The table below lists the formation energy, bulk modulus, density and mean nearest-neighbour distance of 13 crystals of space group Pm that contain germanium, calculated with PET-OMAD-S in UPET.

\begin{tabular}{lrrrr}
\hline
crystal & formation energy (eV/atom) & bulk modulus (GPa) & density (g/cm³) & mean nearest-neighbour distance (Å) \\
\hline
HfSi3Ge2N8 & -0.8554 & 163 & 5.2 & 1.778 \\
Pt2Ir2Si3Ge & -0.6898 & 196 & 13.1 & 2.414 \\
PtIrSiGe & -0.6082 & 188 & 13.4 & 2.427 \\
PdPtSiGe & -0.6063 & 158 & 10.9 & 2.447 \\
Si4GeSn3 & 0.1107 & 61 & 4.4 & 2.453 \\
TiPd2PtSi3Ge & -0.5490 & 147 & 8.4 & 2.471 \\
ZrPt3Si3Ge & -0.6268 & 150 & 11.0 & 2.479 \\
PdPtGe & -0.4873 & 183 & 13.9 & 2.503 \\
ScVSiGe & -0.5820 & 127 & 5.2 & 2.510 \\
HfTi3Si2Ge2 & -0.7731 & 137 & 6.9 & 2.533 \\
Mo4SiGe7 & -0.2932 & 170 & 8.4 & 2.564 \\
Ti3PtGe4 & -0.5435 & 126 & 8.3 & 2.573 \\
WSiGe & -0.2157 & 201 & 11.1 & 2.617 \\
\hline
\end{tabular}

There is a general tendency for the density to be higher when the bulk modulus is higher. Against this tendency, the density of HfSi3Ge2N8 is lower than that of TiPd2PtSi3Ge, 5.2 g/cm³ as opposed to 8.4 g/cm³, even though HfSi3Ge2N8 has the higher bulk modulus of the two (163 GPa as opposed to 147 GPa). The comparison of WSiGe with PdPtGe also runs against the tendency. With a bulk modulus of 201 GPa, compared with 183 GPa for PdPtGe, WSiGe has the higher bulk modulus of the two, but its density is lower: 11.1 g/cm³ against 13.9 g/cm³. The highest bulk modulus belongs to WSiGe (201 GPa), the lowest to Si4GeSn3 (61 GPa).